# Computed mean nearest-neighbour distance and surface energy for films that contain zinc

For 14 films that contain zinc, the mean nearest-neighbour distance and surface energy given here were obtained from SevenNet-l3i5+D3(BJ) calculations carried out with SevenNet.

| crystal | crystal structure | film | mean nearest-neighbour distance (Å) | surface energy (J/m²) |
|---|---|---|---|---|
| Zn4Se3S(11-20) | R3m | 7.9 Å | 2.369 | 0.609 |
| Zn5TeSe2S2(100) | I-4m2 | 8.1 Å | 2.374 | 0.567 |
| ZnCdTe2(11-20) | R3m | 8.9 Å | 2.663 | 0.349 |
| InGaZnO4(11-20) | R3m | 6.6 Å | 1.953 | 1.225 |
| NaZnP(100) | P4/nmm | 12.0 Å | 2.587 | 0.731 |
| Zn3CdO4(11-20) | P3m1 | 8.4 Å | 1.973 | 0.978 |
| MgZn2O3(010) | Imm2 | 14.7 Å | 1.953 | 1.212 |
| ZnCd3Te4(010) | Cm | 6.8 Å | 2.722 | 0.338 |
| ZnO(10-10) | wurtzite | 11.4 Å | 1.940 | 1.155 |
| Mg2ZnHgSe4(010) | Cm | 4.2 Å | 2.475 | 0.435 |
| Mg4ZnO5(100) | C2/m | 4.3 Å | 1.889 | 3.263 |
| MgZnO2(11-20) | P3m1 | 6.5 Å | 1.926 | 1.417 |
| ZnGeN2(11-20) | R3m | 6.4 Å | 1.848 | 1.526 |
| ZnP2O6(001) | C2/c | 4.7 Å | 1.568 | 0.994 |

- The mean nearest-neighbour distance ranges from 1.568 Å for ZnP2O6(001) up to 2.722 Å for ZnCd3Te4(010).
- In general, a higher surface energy goes along with a smaller mean nearest-neighbour distance in this set.
- InGaZnO4(11-20) and ZnP2O6(001) go against this: InGaZnO4(11-20) has the higher surface energy of the two (1.225 J/m² against 0.994 J/m²), yet its mean nearest-neighbour distance is larger (1.953 Å against 1.568 Å).